Calculated minimum direct gap, volume per atom and density of crystals of space group R3m

The minimum direct gap, volume per atom and density of 10 crystals of space group R3m in this table come from r2SCAN calculations in VASP. Mean atomic masses come from the formulas, not from the calculations.

| crystal | minimum direct gap (eV) | volume per atom (Å³) | density (g/cm³) | mean atomic mass (u) |
|---|---|---|---|---|
| ZnO | 1.184 | 11.88 | 5.685 | 40.7 |
| In2O3 | 1.485 | 13.50 | 6.830 | 55.5 |
| MgCdO2 | 1.184 | 14.02 | 4.997 | 42.2 |
| B2SbP | 1.688 | 14.83 | 4.880 | 43.6 |
| GaIn2B2P5 | 0.200 | 18.76 | 4.212 | 47.6 |
| AlSbAsN | 1.010 | 20.56 | 4.798 | 59.4 |
| Zn4CdSe3S2 | 1.788 | 22.59 | 4.962 | 67.5 |
| GaInP2 | 1.078 | 22.96 | 4.457 | 61.6 |
| Y2ZnP2Br2 | 0.549 | 27.56 | 4.002 | 66.4 |
| Mg5Te4S | 2.467 | 31.30 | 3.523 | 66.4 |

The volume per atom is largest for Mg5Te4S, at 31.30 Å³, and smallest for ZnO, at 11.88 Å³. The density and the volume per atom tend to move in opposite directions: a higher density mostly comes with a smaller volume per atom. Compare Zn4CdSe3S2 and GaIn2B2P5: the density is higher for Zn4CdSe3S2 (4.962 g/cm³, against 4.212 g/cm³), but the volume per atom is larger (22.59 Å³, against 18.76 Å³). Zn4CdSe3S2 has the larger volume per atom, yet it is the denser of the two. Its atoms are heavier on average, 67.5 u against 47.6 u for GaIn2B2P5, and this accounts for the difference. Mean volume per atom: 13.13 Å³ for the 3 crystals that contain oxygen, 22.65 Å³ for the rest. MgCdO2 and Zn4CdSe3S2 have nearly the same density, 4.997 g/cm³ and 4.962 g/cm³, but their volume per atom differs clearly: 14.02 Å³ against 22.59 Å³.